Computed density, band gap and mean nearest-neighbour distance for crystals that contain strontium

Using rSCAN in GPAW 26.7.0, we calculated the density, band gap and mean nearest-neighbour distance of 13 crystals that contain strontium, and the results are collected in the table below.

| crystal | structure | density (g/cm³) | band gap (eV) | mean nearest-neighbour distance (Å) |
|---|---|---|---|---|
| SrAg2Se2 | P-3m1 | 6.158 | 0.96 | 2.8157 |
| SrH2 | fluorite | 2.998 | 1.17 | 2.5262 |
| SrAl2B2O7 | R32 | 2.728 | 5.26 | 1.5461 |
| SrLi4TeC | R3m | 3.332 | 0.17 | 2.4368 |
| SrCu2S2 | I4/mmm | 5.195 | 1.38 | 2.5427 |
| SrAg2S2 | P-3m1 | 5.468 | 1.23 | 2.7276 |
| SrRhAs | P6_3/mmc | 6.323 | 0.00 | 2.7247 |
| SrIrAs | P6_3/mmc | 8.432 | 0.00 | 2.7196 |
| SrAl2B2Se7 | R32 | 3.171 | 2.25 | 2.1227 |
| SrPtAs | P6_3/mmc | 8.320 | 0.00 | 2.7584 |
| SrAg2Te2 | P-3m1 | 6.300 | 1.34 | 2.9680 |
| SrAl2B2S7 | R32 | 2.008 | 2.79 | 1.9912 |
| SrF2 | fluorite | 4.326 | 7.58 | 2.5018 |

No crystal in the table has a mean nearest-neighbour distance above that of SrAg2Te2, which comes to 2.9680 Å, and none falls below that of SrAl2B2O7, at 1.5461 Å. On the whole, crystals with a higher density also have a larger mean nearest-neighbour distance, though the rule is not strict. One pair that breaks the pattern is SrIrAs and SrAg2Se2. Although SrIrAs has a higher density (8.432 g/cm³, compared with 6.158 g/cm³ for SrAg2Se2), its mean nearest-neighbour distance is smaller (2.7196 Å, compared with 2.8157 Å). The series SrAg2S2 2.7276 Å, SrAg2Se2 2.8157 Å, SrAg2Te2 2.9680 Å shows the mean nearest-neighbour distance increasing steadily as one element is swapped for the next one down its group.

Whether all of these crystals can be made is a question that calculations of this sort leave open. Some have never existed outside a computer.